The rows hold 7 films with (010) faces that contain platinum. Their density of states near the Fermi level, surface energy and net spin moment per atom are calculated values, obtained with PBE in VASP 6.6.1.

```
crystal,crystal structure,film,DOS within 0.2 eV of the Fermi level (states/eV per atom),surface energy (J/m²),net moment per atom (μB)
Fe2NiPt(010),C2/m,5.4 Å,1.0,1.987,1.72
FeCo2Pt3(010),C2/m,5.7 Å,1.2,2.144,1.44
Fe3CoNiPt(010),Amm2,3.7 Å,1.2,2.203,1.98
Fe2CoPt(010),Immm,6.4 Å,1.1,1.889,2.00
CoNiPt(010),Imm2,7.3 Å,1.4,2.179,1.00
TiAl2CoPt2(010),Amm2,7.8 Å,0.6,1.706,0.06
Ni2Pt(010),P2_1/m,6.7 Å,1.6,2.009,0.63
```

Fe2CoPt(010) has the largest net spin moment per atom in the table, 2.00 μB. TiAl2CoPt2(010) has the smallest net spin moment per atom, 0.06 μB. Across these rows, surface energy and net spin moment per atom vary without a clear pattern.